### Computed elastic constant C12 and lattice parameter a for a set of crystals of the CsCl type

Calculations with MACE-MPA-0 in MACE provided the elastic constant C12 and lattice parameter a of 10 crystals of the CsCl type, which are presented in the following table.

```
crystal  C12 (GPa)  a (Å)
ScAg         57.46   3.45
ZnNi        135.69   2.89
YHg          52.51   3.73
ZnCu        107.39   2.96
LiHg         22.59   3.33
AgSn         51.34   3.58
FeCo        162.38   2.86
ZnAu        118.23   3.19
ZnAg         84.51   3.18
YCu          52.38   3.49
```

Among the crystals in the table, FeCo has the highest elastic constant C12, at 162.38 GPa, and LiHg has the lowest elastic constant C12, at 22.59 GPa. An inverse relation between lattice parameter a and elastic constant C12 is apparent. Crystals whose lattice parameter a is larger generally have a lower elastic constant C12, though not in every case. YHg and LiHg go against this tendency. YHg has the larger lattice parameter a of the two (3.73 Å against 3.33 Å). Yet its elastic constant C12 is higher: 52.51 GPa against 22.59 GPa. Taking separately the 4 crystals that contain zinc, one finds a mean elastic constant C12 of 111.45 GPa for them and of 66.44 GPa for the rest.